### A table of Fermi velocity, lattice parameter c, mean nearest-neighbour distance and density of states near the Fermi level for crystals of the CdI2 type

Here we look at 10 crystals of the CdI2 type. For each one, WC calculations in Quantum ESPRESSO gave the Fermi velocity, lattice parameter c, mean nearest-neighbour distance and density of states near the Fermi level shown in the table.

| crystal | mean Fermi velocity (×10⁵ m/s) | c (Å) | mean nearest-neighbour distance (Å) | DOS within 0.2 eV of the Fermi level (states/eV per atom) |
|---|---|---|---|---|
| Ni2Pd | 2.6 | 6.17 | 2.48 | 1.667 |
| Ni2Pt | 2.9 | 6.18 | 2.49 | 1.563 |
| PdTe2 | 6.8 | 5.07 | 2.72 | 0.495 |
| SnTe2 | 9.6 | 5.67 | 3.03 | 0.533 |
| CoNi2 | 3.1 | 6.02 | 2.44 | 1.162 |
| BaSi2 | 5.9 | 5.22 | 2.70 | 0.369 |
| NiTe2 | 5.9 | 5.15 | 2.58 | 0.540 |
| FeNi2 | 3.6 | 6.07 | 2.47 | 0.861 |
| HfTe2 | 5.1 | 6.60 | 2.87 | 0.311 |
| PtTe2 | 5.8 | 5.11 | 2.71 | 0.419 |

Among these crystals, CoNi2 has the smallest mean nearest-neighbour distance (2.44 Å) and SnTe2 the largest (3.03 Å). There is a clear tendency in the table. Crystals whose Fermi velocity is higher usually have a mean nearest-neighbour distance that is larger. HfTe2 and BaSi2 break the rule: BaSi2 has a higher Fermi velocity (5.9 ×10⁵ m/s against 5.1 ×10⁵ m/s) and still a smaller mean nearest-neighbour distance (2.70 Å against 2.87 Å). Here a step down the group does not always shift the mean nearest-neighbour distance the same way: NiTe2 2.58 Å, PdTe2 2.72 Å, PtTe2 2.71 Å.